For 7 crystals that contain gallium, the band gaps were calculated with GPAW at the PBEsol+SOC level and are given in the table. All structures used here had previously been relaxed with r2SCAN. The mean atomic mass given in the table is obtained from the formula, not from the calculations.

\begin{tabular}{lrrr}
\hline
crystal & structure & band gap (eV) & mean atomic mass (u) \\
\hline
NaGaO2 & P6\_3/mmc & 1.29 & 31.2 \\
Ga2InSbAs2 & P3m1 & 0.00 & 87.6 \\
AlGaInAs3 & Imm2 & 0.35 & 72.7 \\
GaBAs2 & R3m & 0.20 & 57.6 \\
GaBSb2 & P-4m2 & 0.00 & 81.0 \\
Al6GaSbAs6 & Cm & 0.95 & 57.4 \\
GaN & rock salt & 0.55 & 41.9 \\
\hline
\end{tabular}

For most crystals in the table, a higher mean atomic mass corresponds to a smaller band gap. The trend is broken by AlGaInAs3 and GaBAs2. With 72.7 u, AlGaInAs3 has a higher mean atomic mass than GaBAs2 with 57.6 u, but the band gap of AlGaInAs3 (0.35 eV) is larger than that of GaBAs2 (0.20 eV). GaBAs2 and Al6GaSbAs6 have nearly the same mean atomic mass (57.6 u and 57.4 u) but clearly different band gaps (0.20 eV and 0.95 eV).